**Minimum direct gap, effective electron mass and effective hole mass in a set of sheets that contain germanium**

Listed below are 6 sheets that contain germanium together with their minimum direct gap, effective electron mass and effective hole mass, each obtained from an LDA calculation in GPAW 26.7.0 with local orbitals. The geometries used here are not relaxed with the same method as the properties. They come from an earlier relaxation with rev-vdW-DF2.

| crystal | form | minimum direct gap (eV) | electron mass (mₑ) | hole mass (mₑ) |
|---|---|---|---|---|
| Ge3SnSe4 | 2 layers | 1.1 | 0.2 | 0.265 |
| Ge4TeSeS2 | single layer | 1.1 | 0.2 | 0.398 |
| Ge2Sn2TeS3 | single layer | 0.9 | 0.2 | 0.844 |
| Ge5Sn3Se5S3 | single layer | 1.0 | 0.2 | 0.273 |
| GeSnS2 | 2 layers | 1.1 | 0.2 | 0.434 |
| ScGe2SbSe5 | single layer | 0.8 | 0.8 | 0.288 |

In this table the minimum direct gap and the effective hole mass vary without any obvious connection to one another.